This table collects calculated lattice parameter a and c-axis lattice thermal conductivity at 300 K for 13 crystals of space group P3m1 that contain sulfur, obtained with PBEsol in VASP 6.6.1.

```
crystal    a (Å)  c-axis lattice thermal conductivity at 300 K (W/(m K))
Cd3Te2S    4.436                                                       4
MgCdSeS    4.162                                                       9
Cd3HgS4    4.140                                                       2
Mg2SeS     4.121                                                      12
Zn4Te2SeS  4.090                                                       6
MgCdS2     4.078                                                      10
MgZnSeS    4.002                                                      10
Zn3TeS2    3.960                                                       9
CuSbS2     3.855                                                       2
Zn3SeS2    3.852                                                      16
MgZn2S3    3.850                                                      13
ZnBeHgS3   3.753                                                       1
BeHgS2     3.714                                                       2
```

The data give no sign of a clear connection between lattice parameter a and c-axis lattice thermal conductivity at 300 K. Of all entries, Zn3SeS2 has the highest c-axis lattice thermal conductivity at 300 K, 16 W/(m K), and ZnBeHgS3 the lowest, 1 W/(m K). With 3.855 Å and 3.850 Å, the lattice parameter a of CuSbS2 and MgZn2S3 is almost equal. Their c-axis lattice thermal conductivity at 300 K differs clearly, 2 W/(m K) for CuSbS2 and 13 W/(m K) for MgZn2S3.

The results say nothing about whether all of these crystals can be made, and some of them exist only on paper.